The table lists density of states near the Fermi level, work function and mean nearest-neighbour distance for 10 films that contain platinum, calculated with PBEsol in VASP.

```
crystal         crystal structure                     film  DOS within 0.2 eV of the Fermi level (states/eV per atom)  work function (eV)  mean nearest-neighbour distance (Å)
ZrPt(001)                    Cmcm                    6.4 Å                                                       0.91                4.07                               2.6827
PtSn2(111)               fluorite                    3.7 Å                                                       0.71                4.11                               2.7632
AlPt(110)               CsCl type                    6.5 Å                                                       0.42                4.84                               2.5962
Co2PtIr(001)                    –   9 Å, Ir at the surface                                                       1.42                5.32                               2.4900
In2Pt(110)           antifluorite                   11.3 Å                                                       0.46                4.41                               2.7334
Hf2PtSi3(100)                   –  10 Å, Pt at the surface                                                       0.45                4.91                               2.5076
Al4Cu3Pt2(110)                  –  12 Å, Pt at the surface                                                       0.32                4.88                               2.4388
Ta2NiPtB4(001)                  –   8 Å, Pt at the surface                                                       0.44                5.31                               1.9798
Al2NiPt(110)               P4/mmm                    6.3 Å                                                       0.47                4.80                               2.4984
TaPtSi2(100)               Pmn2_1                    3.5 Å                                                       0.85                4.52                               2.4019
```

A larger mean nearest-neighbour distance mostly goes with a smaller work function. An exception: Hf2PtSi3(100) has the larger mean nearest-neighbour distance (2.5076 Å against 2.4019 Å for TaPtSi2(100)) but a larger work function (4.91 eV against 4.52 eV). Of all entries, Co2PtIr(001) has the largest work function, at 5.32 eV, and ZrPt(001) the smallest, at 4.07 eV.